### Density of states near the Fermi level and maximum atomic spin moment for a set of point defects in crystals that contain manganese

This table contains 11 point defects in crystals that contain manganese and their density of states near the Fermi level and maximum atomic spin moment, each calculated with r2SCAN in the unnamed code. Prior to these calculations, the structures were relaxed with PBEsol.

```
crystal    crystal structure                                      defect  DOS within 0.4 eV of the Fermi level (states/eV per atom)  max. spin moment of an atom (μB)
MnCuSb                 I-4m2                  Ge-doped, cell of 24 atoms                                                      0.214                              4.11
TiMnRh2              Heusler         Mn-on-Rh antisite, cell of 32 atoms                                                      0.346                              3.93
LiMnAs                P4/nmm            C interstitial, cell of 25 atoms                                                      0.077                              3.78
Ti2MnFeO6                 R3                  Co-doped, cell of 40 atoms                                                      0.231                              3.72
Mn3AlNi4               Im-3m         Mn-on-Ni antisite, cell of 32 atoms                                                      0.574                              3.67
MnCoSb6                 C2/m  Sb vacancy (site 1 of 4), cell of 31 atoms                                                      0.337                              3.66
Mn3Ni2Si               Fd-3m         Si-on-Ni antisite, cell of 24 atoms                                                      0.420                              3.62
MnAlFeAu               F-43m                  Cu-doped, cell of 32 atoms                                                      0.507                              3.45
Mn2IrGe                F-43m                                    12.5% Sb                                                      0.826                              3.40
MnSi                   P2_13         Si-on-Mn antisite, cell of 32 atoms                                                      0.507                              1.97
MnP                     Pnma          P-on-Mn antisite, cell of 32 atoms                                                      0.464                              1.93
```

At 0.826 states/eV per atom, the density of states near the Fermi level of Mn2IrGe with 12.5% Sb is the highest in the set. That of the C interstitial in LiMnAs, 0.077 states/eV per atom, is the lowest. Across the table, the density of states near the Fermi level generally falls as the maximum atomic spin moment rises.

The Mn-on-Ni antisite in Mn3AlNi4 and the P-on-Mn antisite in MnP run against this tendency: the Mn-on-Ni antisite in Mn3AlNi4 has the larger maximum atomic spin moment (3.67 μB against 1.93 μB), yet its density of states near the Fermi level is higher (0.574 states/eV per atom against 0.464 states/eV per atom). Cu-doped MnAlFeAu and Mn2IrGe with 12.5% Sb have nearly the same maximum atomic spin moment (3.45 μB and 3.40 μB), but their density of states near the Fermi level differs clearly: 0.507 states/eV per atom against 0.826 states/eV per atom.